Crystals that contain calcium and their mean nearest-neighbour distance and Young's modulus

For 6 crystals that contain calcium, the mean nearest-neighbour distance and Young's modulus were calculated with PBEsol. The program used was VASP 6.6.1. The table below shows the results.

| crystal | mean nearest-neighbour distance (Å) | Young's modulus (GPa) |
|---|---|---|
| Ca2TiSiO6 (P4/mmm) | 1.9638 | 325.3 |
| CaMgCdSb2 (P3m1) | 2.9262 | 64.1 |
| CaPbTe2 (R-3m) | 3.1798 | 60.3 |
| CaAl2C2 (P-3m1) | 2.1762 | 261.7 |
| CaIn3 (Cu3Au type) | 3.2786 | 60.7 |
| Ba2CaTeO6 (Fm-3m) | 2.1779 | 175.3 |

- Crystals with a larger mean nearest-neighbour distance mostly have a lower Young's modulus. This is a tendency, not a strict rule.
- The tendency does not hold for CaIn3 and CaPbTe2. For CaIn3, the mean nearest-neighbour distance is 3.2786 Å and the Young's modulus is 60.7 GPa. For CaPbTe2, they are 3.1798 Å and 60.3 GPa. So CaIn3 has the larger mean nearest-neighbour distance but the higher Young's modulus.
- The highest Young's modulus in the table belongs to Ca2TiSiO6 (325.3 GPa), and the lowest to CaPbTe2 (60.3 GPa).